For 8 sheets that contain selenium, the minimum direct gap and ionisation energy were computed with LDA in SIESTA. The table shows them. Before these calculations, the structures were relaxed with r2SCAN+D3(BJ), a different method.

| crystal | form | minimum direct gap (eV) | ionisation energy (eV) |
|---|---|---|---|
| HfSeS | 5 layers | 0.549 | 5.921 |
| Sn3Se2S4 | 2 layers | 0.845 | 6.314 |
| In6Se5S | 2 layers | 1.072 | 5.770 |
| WMoSe4 | single layer | 1.533 | 5.616 |
| WSeS | 2 layers | 1.697 | 5.356 |
| ZrHf2TiSe8 | single layer | 0.225 | 5.776 |
| Mo2Se3S | 2 layers | 1.473 | 5.149 |
| In2Se3 | 2 layers | 0.797 | 5.642 |

- The minimum direct gap ranges from 0.225 eV for ZrHf2TiSe8 to 1.697 eV for WSeS.
- As a tendency, a larger minimum direct gap goes with a lower ionisation energy.
- Not every pair follows the tendency. Sn3Se2S4 has a larger minimum direct gap than ZrHf2TiSe8 (0.845 eV against 0.225 eV), yet its ionisation energy of 6.314 eV is higher than the 5.776 eV of ZrHf2TiSe8.